### Overview of the calculated distance to the site's neighbours and change in volume per atom of point defects in crystals that contain tin

The distance to the site's neighbours and change in volume per atom reported here for 11 point defects in crystals that contain tin are calculated values. They were obtained with VASP 6.6.1, using r2SCAN+D3(BJ).

```
crystal     crystal structure                      defect  mean distance to neighbours (Å)  change in volume (%)
MoSnS4                  P-6m2                      25% Cl                             2.79                  3.14
HfSnSe3S                 P3m1  Br-doped, cell of 24 atoms                             2.88                  2.55
HfSn2SeS5                P3m1  Te-doped, cell of 36 atoms                             2.84                  1.35
ZrSn2SeS5                P3m1  Bi-doped, cell of 36 atoms                             3.02                  0.96
TiSnSe2S2                P3m1  Cl-doped, cell of 24 atoms                             2.73                  0.70
GeSn2Se6                P-3m1  Sb-doped, cell of 36 atoms                             2.73                  0.28
HfSnSe4                 P-3m1  As-doped, cell of 24 atoms                             2.72                 −0.06
Sn4TeSe4S3               P3m1                    16.7% As                             2.78                 −0.65
SnC                      P3m1  Ga-doped, cell of 30 atoms                             2.07                 −1.47
ZnSnTe2                   R3m  Cu-doped, cell of 28 atoms                             2.51                 −2.10
SnSe2               CdI2 type                       25% V                             2.56                 −7.02
```

- The distance to the site's neighbours is largest for Bi-doped ZrSn2SeS5 (3.02 Å) and smallest for Ga-doped SnC (2.07 Å).
- Where the change in volume per atom is larger, the distance to the site's neighbours is mostly larger too.
- One deviation from the trend is found when MoSnS4 with 25% Cl is compared with Bi-doped ZrSn2SeS5: with a larger change in volume per atom (3.14 % against 0.96 %), MoSnS4 with 25% Cl nevertheless has a distance to the site's neighbours that is smaller (2.79 Å against 3.02 Å).
- Ga-doped SnC and SnSe2 with 25% V constitute a further exception. The change in volume per atom of Ga-doped SnC (−1.47 %) is larger than that of SnSe2 with 25% V (−7.02 %), but its distance to the site's neighbours (2.07 Å) is smaller than that of SnSe2 with 25% V (2.56 Å).
- Among the crystals in the table, 8 contain selenium. Their mean distance to the site's neighbours is 2.78 Å, while that of the others is 2.46 Å.